## Computed ionisation energy, electron affinity and minimum direct gap of selected films that contain silver

We calculated the ionisation energy, electron affinity and minimum direct gap of 8 films that contain silver with PBEsol, using VASP. The table shows the results.

| crystal | crystal structure | film | ionisation energy (eV) | electron affinity (eV) | minimum direct gap (eV) |
|---|---|---|---|---|---|
| CuAgS(010) | Pnma | 4.0 Å | 5.4 | 3.02 | 2.453 |
| LiAgTe(110) | half-Heusler | 11.5 Å | 4.3 | 3.24 | 1.094 |
| AgBiS2(11-20) | R-3m | 4.0 Å | 4.7 | 3.46 | 1.376 |
| AgPS3(010) | C2/m | 6.7 Å | 5.7 | 3.91 | 1.866 |
| GaAgTeSe(11-20) | P3m1 | 3.8 Å | 5.7 | 3.98 | 1.734 |
| AgAuTe(100) | Cmcm | 6.6 Å | 4.9 | 4.18 | 0.768 |
| ZnInAgTe3(010) | Cm | 6.7 Å | 5.1 | 4.23 | 0.937 |
| CdAg2SiTe4(100) | I-42m | 9.4 Å | 5.2 | 4.68 | 0.609 |

The largest minimum direct gap belongs to CuAgS(010), at 2.453 eV, while CdAg2SiTe4(100) has the smallest, at 0.609 eV. Crystals with a larger minimum direct gap mostly have a smaller electron affinity. The tendency does not hold for AgPS3(010) and LiAgTe(110). Although the minimum direct gap of AgPS3(010) is larger (1.866 eV against 1.094 eV), its electron affinity is larger (3.91 eV against 3.24 eV). The 3 crystals that contain sulfur have a mean minimum direct gap of 1.898 eV, while the others have one of 1.028 eV.